We report here the formation energy, Fermi velocity and density of 11 crystals that contain vanadium, each calculated with rSCAN in VASP.

```
crystal     structure  formation energy (eV/atom)  mean Fermi velocity (×10⁵ m/s)  density (g/cm³)
TaV             P-3m1                        0.37                             2.5             11.9
VWSb2           P-6m2                        0.34                             3.8             10.2
VRu         CsCl type                       -0.28                             3.1              9.5
VPtSi    half-Heusler                       -0.54                             1.8              9.4
VRh         CsCl type                       -0.29                             3.2              9.2
VCu         CsCl type                        0.30                             2.2              7.5
VRuSi    half-Heusler                       -0.30                             2.4              6.5
VN          NiAs type                       -1.26                             2.4              6.3
VN          rock salt                       -1.19                             4.4              6.3
VN             P4/nmm                       -1.20                             4.8              6.2
VC          rock salt                       -0.59                             4.8              5.9
```

- A higher density is, for most entries, accompanied by a higher formation energy.
- For VN (NiAs type) and VC, the trend does not hold: the density is 6.3 g/cm³ for VN (NiAs type) and 5.9 g/cm³ for VC, whereas the formation energy is -1.26 eV/atom and -0.59 eV/atom, respectively, so the formation energy of VN (NiAs type) is lower.
- Likewise, VPtSi shows a higher density than VCu (9.4 g/cm³ and 7.5 g/cm³, respectively) but a formation energy that is lower (-0.54 eV/atom against 0.30 eV/atom).
- Of the crystals in the table, 3 contain nitrogen. Their mean density is 6.3 g/cm³, whereas that of the others is 8.8 g/cm³.